The table below lists the change in volume per atom, distance to the site's neighbours, substitution energy and density of states near the Fermi level of 9 carbon-doped crystals that contain boron, all calculated with r2SCAN in the unnamed plane-wave code.

| crystal | crystal structure | defect | change in volume (%) | mean distance to neighbours (Å) | substitution energy (eV) | DOS within 0.4 eV of the Fermi level (states/eV per atom) |
|---|---|---|---|---|---|---|
| InBSbN | R3m | C-doped, cell of 28 atoms | 0.11 | 1.57 | 1.10 | 0.1 |
| YB6 | Pm-3m | C-doped, cell of 28 atoms | -0.75 | 1.65 | 1.46 | 0.1 |
| MgB2 | P6/mmm | C-doped, cell of 72 atoms | -0.49 | 1.69 | 0.06 | 0.2 |
| AlMoB | Cmcm | C-doped, cell of 30 atoms | -0.40 | 1.75 | 2.62 | 0.2 |
| ZrB2 | P6/mmm | C-doped, cell of 24 atoms | -1.00 | 1.79 | 1.94 | 0.1 |
| Mo3B2 | P4/mbm | C-doped, cell of 30 atoms | -0.42 | 1.88 | 1.99 | 0.5 |
| Ni2B | I4/mcm | C-doped, cell of 24 atoms | -0.04 | 2.12 | 2.25 | 0.6 |
| Fe2B | I4/mcm | C-doped, cell of 24 atoms | -0.37 | 2.17 | 1.78 | 0.5 |
| Mo3B | Cmcm | C-doped, cell of 24 atoms | -0.57 | 2.32 | 1.07 | 0.6 |

The distance to the site's neighbours and the density of states near the Fermi level tend to rise together: where the distance to the site's neighbours is larger, the density of states near the Fermi level is usually higher too. C-doped ZrB2 and C-doped MgB2 go against this tendency. C-doped ZrB2 has the larger distance to the site's neighbours (1.79 Å against 1.69 Å), yet its density of states near the Fermi level is lower: 0.1 states/eV per atom against 0.2 states/eV per atom. The distance to the site's neighbours ranges from 1.57 Å for C-doped InBSbN up to 2.32 Å for C-doped Mo3B. All defects considered here are neutral, and their energies are given for atoms exchanged with the pure elements.